# Table of lattice parameters a for crystals of space group P6_222 that contain germanium

We calculate the lattice parameters a of 6 crystals of space group P6_222 that contain germanium. We use r2SCAN and run the calculations in VASP. The table below shows the results. The mean atomic mass is not a calculated result. It follows from the formula alone.

\begin{tabular}{lrr}
\hline
crystal & a (Å) & mean atomic mass (u) \\
\hline
GeO2 & 5.41 & 35 \\
GeS2 & 6.52 & 46 \\
GeSe2 & 6.93 & 77 \\
NbGe2 & 4.98 & 79 \\
MoGe2 & 4.81 & 80 \\
TaGe2 & 4.97 & 109 \\
\hline
\end{tabular}

MoGe2 shows the smallest lattice parameter a, 4.81 Å. GeSe2 shows the largest, 6.93 Å. The lattice parameter a and the mean atomic mass tend to move in opposite directions. A larger lattice parameter a usually goes with a lower mean atomic mass. GeO2 has a lattice parameter a of 5.41 Å and a mean atomic mass of 35 u. GeSe2 has a larger lattice parameter a, 6.93 Å. Its mean atomic mass, 77 u, is nonetheless higher. This pair goes against the trend.